### Elastic constant C33, elastic constant C12, density and formation energy across crystals that contain palladium

We ran MACE-MPA-0 calculations in MACE on 13 crystals that contain palladium, and what you see in the table are the resulting elastic constant C33, elastic constant C12, density and formation energy.

```
crystal              C33 (GPa)  C12 (GPa)  density (g/cm³)  formation energy (eV/atom)
ThPd3 (P6_3/mmc)        204.33     114.65            12.23                      −0.949
PdPtSi (P3m1)           165.51     149.37            11.84                      −0.629
Mg2Pd (P6_222)          120.61      46.75             4.45                      −0.519
Ag2Pd7Sn3 (P3m1)        168.70     110.61            10.64                      −0.377
Co2PdRuSi8 (P4/mmm)     198.36     131.86             5.37                      −0.372
PdPtRu2Si2 (P-6m2)      369.82     375.60            11.29                      −0.315
AlPd8 (I4/mmm)          174.35      88.35            10.66                      −0.302
CoPd2IrGe2 (P4/nmm)     232.84     146.06            11.19                      −0.277
In4CuPd (I422)           92.42      58.37             8.50                      −0.210
Ga6AgPd (P4/mmm)        101.01      48.95             6.96                      −0.125
Ni2Pd2Pt3 (R3m)         317.74     159.13            15.00                       0.017
MnCo5Pd2 (I4/mmm)       235.68      74.78             9.37                       0.064
CoNi2Pd (P3m1)          324.92     162.76             9.58                       0.092
```

- Among these crystals, PdPtRu2Si2 has the highest elastic constant C12, 375.60 GPa, while Mg2Pd has the lowest, 46.75 GPa.
- A crystal with a higher elastic constant C12 here usually also has a higher elastic constant C33, though it isn't a strict rule.
- Against the trend, PdPtSi has a higher elastic constant C12 than MnCo5Pd2, 149.37 GPa against 74.78 GPa, and an elastic constant C33 that is lower, 165.51 GPa against 235.68 GPa.